## Young's modulus, minimum optical phonon frequency and formation energy for a set of crystals that contain aluminium

For 13 crystals that contain aluminium, the table gives the Young's modulus, minimum optical phonon frequency and formation energy as calculated with PET-OMAD-S+D3(BJ) in UPET.

| crystal | structure | Young's modulus (GPa) | min. optical phonon at Γ (cm⁻¹) | formation energy (eV/atom) |
|---|---|---|---|---|
| Al3Se2S | Cm | 54.66 | 53.2 | -0.6946 |
| Al4Ga3As6N | R3m | 64.55 | 32.4 | -0.2692 |
| Al2In4B2Sb3As5 | C2 | 78.25 | 39.8 | 0.0692 |
| Al3In2As4P | Imm2 | 80.07 | 44.1 | -0.2719 |
| Al4SbAs3 | P-43m | 87.15 | 70.7 | -0.2546 |
| Al3AsP2 | Imm2 | 102.16 | 97.0 | -0.4592 |
| AlGeP | P3m1 | 107.11 | 65.2 | -0.2908 |
| Al4Ga2AsP5 | Cm | 108.11 | 67.4 | -0.4412 |
| Al5GaP4N2 | Cm | 133.94 | 84.0 | -0.5876 |
| AlGa2BiN4 | Pm | 135.61 | 84.3 | -0.3991 |
| Sc5AlN6 | P-6m2 | 203.01 | 139.4 | -1.8947 |
| AlGa5N6 | Cm | 262.50 | 132.7 | -0.8260 |
| Y2Sc2AlN5 | R3m | 331.12 | 108.0 | -1.8770 |

In most cases, a crystal whose Young's modulus is higher also has a higher minimum optical phonon frequency. An exception: Al2In4B2Sb3As5, with a higher Young's modulus than Al3Se2S (78.25 GPa against 54.66 GPa), has a minimum optical phonon frequency of 39.8 cm⁻¹, which is lower than the 53.2 cm⁻¹ of Al3Se2S. The minimum optical phonon frequency ranges from 32.4 cm⁻¹ for Al4Ga3As6N to 139.4 cm⁻¹ for Sc5AlN6. The 6 crystals that contain arsenic have a mean minimum optical phonon frequency of 58.6 cm⁻¹. The others have a mean of 95.3 cm⁻¹.